# Calculated maximum gap near the Fermi level and defect formation energy of point defects in crystals that contain indium

We calculated the maximum gap near the Fermi level and defect formation energy for 12 point defects in crystals that contain indium with PBE in VASP 6.6.1. The results are given in the table.

\begin{tabular}{lrrrr}
\hline
crystal & crystal structure & defect & max. gap near the Fermi level (eV) & defect formation energy (eV) \\
\hline
GaInO3 & R32 & Ga vacancy, cell of 39 atoms & 1.44 & 8.79 \\
In5BN6 & Cm & In interstitial, cell of 37 atoms & 0.21 & 3.71 \\
AlIn2As2P & Cm & P-on-As antisite (next to 2 Al and 2 In), cell of 36 atoms & 0.47 & -0.06 \\
Al5InN6 & Cm & Cu interstitial, cell of 37 atoms & 1.93 & 5.77 \\
InAlN2 & P3m1 & Al-on-In antisite (site 2 of 4), cell of 48 atoms & 0.52 & -3.43 \\
InAgO2 & R-3m & Ag-on-In antisite, cell of 28 atoms & 0.29 & 4.37 \\
Sc2Al2InN5 & Cm & N vacancy (next to 2 Al, 2 In and 2 Sc), cell of 29 atoms & 1.11 & 2.70 \\
LiInTe2 & I-42d & Te vacancy, cell of 31 atoms & 1.10 & 1.73 \\
MgAlInO4 & R3m & Al interstitial, cell of 29 atoms & 1.94 & 3.40 \\
Sc3In2N5 & R-3m & N vacancy (site 3 of 3), cell of 29 atoms & 0.52 & 3.85 \\
AlGaIn2O6 & R3 & In-on-Ga antisite, cell of 40 atoms & 1.88 & 0.68 \\
Al4InCuS8 & R3m & S vacancy (next to 4 Al), cell of 27 atoms & 0.28 & 3.66 \\
\hline
\end{tabular}

We found no clear connection between defect formation energy and maximum gap near the Fermi level among these crystals. For the 7 entries that contain aluminium, the mean defect formation energy came to 1.82 eV, whereas the other entries gave 4.49 eV.

All defects were taken as neutral. Their energies referred to atoms exchanged with the pure elements.